## Crystals that contain germanium: calculated band gap and effective hole mass

Using SIESTA 5.4.2 with PBEsol, we computed the band gap and effective hole mass of 19 crystals that contain germanium, and the table reports the results. The geometries were taken from a preceding relaxation with PBE. The mean atomic mass needs no calculation, since it follows from the chemical formula alone.

| crystal | mean atomic mass (u) | band gap (eV) | hole mass (mₑ) |
|---|---|---|---|
| Si13Ge (R3m) | 31 | 0.46 | 0.2 |
| SiGeSn2O8 (Immm) | 39 | 0.83 | 1.4 |
| SiGeO4 (C222_1) | 27 | 4.12 | 2.6 |
| ZrGe3Sn2O9 (P-3m1) | 46 | 1.88 | 1.8 |
| Zr6SiGeO16 (C2) | 38 | 3.86 | 2.1 |
| MgZn4GeO6 (P3m1) | 38 | 0.52 | 3.0 |
| Zr6HfGeO16 (C2) | 44 | 3.97 | 2.1 |
| Si2GeCO8 (C2) | 22 | 4.40 | 2.6 |
| SiGe (Cm) | 50 | 0.54 | 0.1 |
| Ti3Pt3SiGe2 (P3m1) | 100 | 0.85 | 0.7 |
| Zr3GeO8 (P-4m2) | 40 | 0.88 | 1.3 |
| Ge3PbSe3S (R3m) | 87 | 0.48 | 0.3 |
| Si9Ge (R3m) | 33 | 0.47 | 0.2 |
| SiGeC14 (Imm2) | 17 | 1.52 | 0.5 |
| Hf3Ge3N8 (P-6) | 62 | 1.28 | 1.2 |
| Zr2Pt2SiGe (R3m) | 112 | 1.25 | 0.5 |
| Zr2GeO6 (P-3m1) | 39 | 1.94 | 1.0 |
| Ge2N2O (Cmc2_1) | 38 | 2.42 | 1.5 |
| ZrHfSi2Ge2N8 (Pm) | 42 | 1.91 | 1.5 |

As a rule, though not without exceptions, the crystals with the larger band gaps also show the larger effective hole masses. An example that departs from the trend is Zr2GeO6. Its band gap of 1.94 eV lies above the 0.52 eV of MgZn4GeO6, yet its effective hole mass is smaller: 1.0 mₑ against 3.0 mₑ. A mean effective hole mass of 1.9 mₑ is found for the 10 crystals that contain oxygen, compared with 0.6 mₑ for the rest.

With PBEsol, calculated band gaps usually fall below the measured values.